**Table of maximum gap near the Fermi level and defect formation energy for point defects in crystals that contain arsenic**

For each of 10 point defects in crystals that contain arsenic the table gives maximum gap near the Fermi level and defect formation energy from PBEsol calculations run in GPAW 26.7.0.

```
crystal       crystal structure                                                      defect  max. gap near the Fermi level (eV)  defect formation energy (eV)
As2O5                      Fdd2                   O vacancy (site 3 of 3), cell of 27 atoms                                 1.5                         2.263
Ga5SbAs4                     Cm           As-on-Ga antisite (site 5 of 5), cell of 30 atoms                                 0.4                         1.599
Al2In2AsP3                   Pm  Al-on-In antisite (next to 1 As and 3 P), cell of 32 atoms                                 1.0                        -0.727
Cu6Hg3As4S12                 R3           Hg-on-As antisite (site 2 of 2), cell of 25 atoms                                 0.3                         0.874
Al3SbAs2                  I-4m2                         Al-on-As antisite, cell of 30 atoms                                 0.6                         3.345
GaAlAs2                     R3m                            F interstitial, cell of 29 atoms                                 0.8                        -2.385
Al5As3P2                     Cm                  Al vacancy (site 2 of 5), cell of 29 atoms                                 1.1                         4.376
Ca3AsCl3                  Pm-3m                         Cl-on-As antisite, cell of 28 atoms                                 2.0                         0.836
GaInAs2                     R3m        As vacancy (next to 3 Ga and 1 In), cell of 27 atoms                                 0.3                         2.877
Al3AsP2                    C222  As-on-Al antisite (next to 2 As and 2 P), cell of 24 atoms                                 0.3                         2.382
```

The table shows no clear relation between defect formation energy and maximum gap near the Fermi level. Of all entries, the Al vacancy in Al5As3P2 reaches the highest defect formation energy, 4.376 eV, while the F interstitial in GaAlAs2 has the lowest defect formation energy, -2.385 eV.

The energies refer to neutral defects and to atoms taken from or returned to the pure elements.